**Data set: band gaps of crystals that contain lead**

We calculate the band gaps of 11 crystals that contain lead with rev-vdW-DF2, running VASP 6.6.1, and collect the results in this table. Before these calculations, we relax all crystal structures with PBE. The mean atomic mass does not come from the calculations. It follows directly from the formula.

\begin{tabular}{lrrr}
\hline
crystal & structure & band gap (eV) & mean atomic mass (u) \\
\hline
Li2MgPbP2O8 & P-3 & 4.79 & 31 \\
ZrAl2PbO6 & R32 & 2.25 & 45 \\
NbAlPb2O6 & Pmm2 & 1.84 & 63 \\
Rb2PbO3 & Cmc2\_1 & 1.25 & 71 \\
CdCuPb2O4 & P4/mmm & 0.00 & 82 \\
Si2Pb3C3 & P3m1 & 0.00 & 89 \\
CdPbSeS & R3m & 1.13 & 108 \\
Pb2SeS & R-3m & 0.41 & 131 \\
Pb3TeSe2 & C2/m & 0.50 & 151 \\
GaPb6Bi & R-3m & 0.00 & 190 \\
SiPb11 & P1 & 0.00 & 192 \\
\hline
\end{tabular}

Crystals with a higher mean atomic mass mostly have a smaller band gap. Pb3TeSe2 breaks the pattern relative to CdCuPb2O4. Its mean atomic mass is higher (151 u against 82 u), while its band gap is larger (0.50 eV against 0.00 eV).